Listed below are the substitution energy, change in volume per atom and distance to the site's neighbours of 9 bismuth-doped crystals, as calculated with PBEsol in the unnamed plane-wave code.

```
crystal   crystal structure                      defect  substitution energy (eV)  change in volume (%)  mean distance to neighbours (Å)
Sr3SnO                Pm-3m  Bi-doped, cell of 35 atoms                     -0.13                 0.068                            3.639
In3Au2Sn                R3m  Bi-doped, cell of 24 atoms                      0.41                 1.065                            2.920
Hg2SeS                 P3m1  Bi-doped, cell of 32 atoms                      1.56                 2.409                            2.785
ZnGa2O4              spinel  Bi-doped, cell of 28 atoms                      3.88                 6.687                            2.200
Zr2Ti3N5               R-3m  Bi-doped, cell of 40 atoms                      7.96                 1.958                            2.362
Al                      hcp  Bi-doped, cell of 48 atoms                      1.30                 2.316                            2.991
Ge2SnO6                  C2  Bi-doped, cell of 36 atoms                      2.27                 1.527                            2.113
HfNi2Si2             I4/mmm  Bi-doped, cell of 25 atoms                      3.37                 4.607                            2.518
As                     R-3m  Bi-doped, cell of 32 atoms                      0.34                 2.408                            2.758
```

An inverse relation between substitution energy and distance to the site's neighbours is seen: the crystals with a higher substitution energy mostly show a smaller distance to the site's neighbours. Counter to the trend, Bi-doped Zr2Ti3N5 shows a distance to the site's neighbours of 2.362 Å, which is larger than the 2.113 Å found for Bi-doped Ge2SnO6, even though Bi-doped Zr2Ti3N5 has the higher substitution energy (7.96 eV against 2.27 eV). The distance to the site's neighbours is largest for Bi-doped Sr3SnO (3.639 Å) and smallest for Bi-doped Ge2SnO6 (2.113 Å). The defect energies are stated for neutral defects, with atoms exchanged with the pure elements.